Calculated values of lattice parameter a, minimum optical phonon frequency and density follow for 8 crystals of space group P4mm that contain selenium. Method: PBEsol. Program: unnamed code.

| crystal | a (Å) | min. optical phonon at Γ (cm⁻¹) | density (g/cm³) |
|---|---|---|---|
| Sr2Li2SeSF2 | 4.0086 | 89 | 3.945 |
| Sr2Cu2SeSF2 | 3.9532 | 65 | 5.538 |
| LaAg2BiSe2O2 | 4.0373 | 37 | 8.300 |
| Mg2ZnHgSe4 | 3.7833 | −45 | 6.146 |
| LaInAg2Se2O2 | 4.0099 | −49 | 7.452 |
| Na2Au2TeSe | 4.3407 | −67 | 7.860 |
| LaAg2SbSe2O2 | 3.9860 | −96 | 7.518 |
| Sr2Au2SeSF2 | 4.0784 | −102 | 7.994 |

The trend is positive. Crystals whose density is higher usually show a larger lattice parameter a. Compare LaAg2BiSe2O2 and Na2Au2TeSe. Density: 8.300 g/cm³ and 7.860 g/cm³. Lattice parameter a: 4.0373 Å and 4.3407 Å. So LaAg2BiSe2O2 has the higher density but the smaller lattice parameter a. Read negative values as imaginary frequencies. Any such value means this form of the structure is not stable.